**Calculated density, shear modulus and volume per atom of crystals of space group Pmc2_1**

This table holds calculated density, shear modulus and volume per atom for 15 crystals of space group Pmc2_1. The method was PET-MAD-S 1.6, run in UPET 0.3.1.

```
crystal      density (g/cm³)  shear modulus (GPa)  volume per atom (Å³)
Cs2Pb2I3Br3              5.1                 5.54                 42.58
Y2MgGeSb                 5.4                22.40                 24.46
In2PN                    5.7                39.62                 20.10
Pt2SiSn                 12.5                24.73                 17.81
ZrHfSi2                  7.8                89.85                 17.31
ZrPdSi2                  6.4                52.09                 16.40
PtIrGe2                 13.8                64.78                 16.05
Pd2SiGe                  8.4                56.86                 15.49
TaSbO5                   5.9                29.34                 15.47
ZrVSi2                   5.4                93.53                 15.39
Ga2PN                    5.0                69.26                 15.38
Al2PN                    2.8                73.49                 14.80
TiPdSi2                  5.9                36.67                 14.72
TiMoSi2                  5.8               100.94                 14.23
HfTiB2                   8.7               153.07                 11.80
```

Where the shear modulus is higher, the volume per atom is mostly smaller. ZrHfSi2 is an exception. Its shear modulus is higher than that of TiPdSi2, 89.85 GPa against 36.67 GPa. Yet its volume per atom is larger, 17.31 Å³ against 14.72 Å³. The shear modulus falls steadily down the group: Al2PN 73.49 GPa, Ga2PN 69.26 GPa, In2PN 39.62 GPa. HfTiB2 has the highest shear modulus in the table, at 153.07 GPa. Cs2Pb2I3Br3 has the lowest, at 5.54 GPa.